Table of ionisation energy, electron affinity and band gap, films with (001) faces

For 10 films with (001) faces, ionisation energy, electron affinity and band gap were computed. The method was r2SCAN, and the program was VASP 6.6.1. The table shows the results. The structures used here come from a relaxation with PBEsol. That step came first.

| crystal | crystal structure | film | ionisation energy (eV) | electron affinity (eV) | band gap (eV) |
|---|---|---|---|---|---|
| Sc2GaN3(001) | I4/mmm | 19.7 Å | 3.58 | 2.94 | 0.6 |
| PbS(001) | rock salt | 14.7 Å | 4.34 | 3.35 | 1.0 |
| SrS(001) | rock salt | 14.9 Å | 4.75 | 1.91 | 2.8 |
| AlN(001) | rock salt | 6.1 Å | 5.03 | 1.33 | 3.7 |
| In3Tl2I5(001) | – | 12 Å, Tl at the surface | 5.07 | 3.28 | 1.8 |
| AgCl(001) | rock salt | 16.3 Å | 5.51 | 4.01 | 1.5 |
| KCl(001) | rock salt | 9.4 Å | 6.53 | 0.74 | 5.8 |
| SnO2(001) | rutile | 8.0 Å | 6.72 | 5.72 | 1.0 |
| GeO2(001) | rutile | 7.2 Å | 7.39 | 6.30 | 1.1 |
| MgF2(001) | rutile | 13.7 Å | 8.27 | 1.31 | 7.0 |

- Where the electron affinity is larger, the band gap is mostly smaller.
- AgCl(001) and Sc2GaN3(001) break the trend. The electron affinity is larger for AgCl(001) (4.01 eV) than for Sc2GaN3(001) (2.94 eV). The band gap is larger for AgCl(001) (1.5 eV) than for Sc2GaN3(001) (0.6 eV).
- GeO2(001) has the largest electron affinity in the table, 6.30 eV. The smallest electron affinity belongs to KCl(001), with 0.74 eV.
- For AlN(001) and MgF2(001), the electron affinity is close: 1.33 eV and 1.31 eV. The band gap, however, is 3.7 eV for AlN(001) and 7.0 eV for MgF2(001).